## Band gaps for a set of crystals of space group Cm that contain arsenic

The band gaps in the following table were computed in CP2K 2026.2 with PBE+D3(BJ), for 9 crystals of space group Cm that contain arsenic. The structures used here come from an earlier relaxation with PBEsol, not with the method used for these values. The mean atomic mass needs no calculation of this kind, since it follows from the formula of each crystal.

```
crystal,band gap (eV),mean atomic mass (u)
Ag2As2Te3S3,0.00,84.46
AlGa4SbAs3P,0.51,68.34
Al2SbAs,0.60,62.66
AlGa4SbAs4,0.35,72.73
Al2GaIn2As5,0.59,72.79
AlGa4SbAs2P2,0.70,63.94
Al2AsP,1.46,39.96
Al3Ga2In4Sb3As6,0.00,83.03
Ga3AsP2,1.27,57.67
```

Taking the 4 crystals that contain phosphorus on their own, their band gap averages 0.98 eV, against 0.31 eV for the rest. On the whole, the band gap tends to be smaller where the mean atomic mass is higher. Al2GaIn2As5 and AlGa4SbAs3P go against this. The mean atomic mass of Al2GaIn2As5 is higher (72.79 u against 68.34 u), but its band gap is larger than that of AlGa4SbAs3P (0.59 eV against 0.51 eV).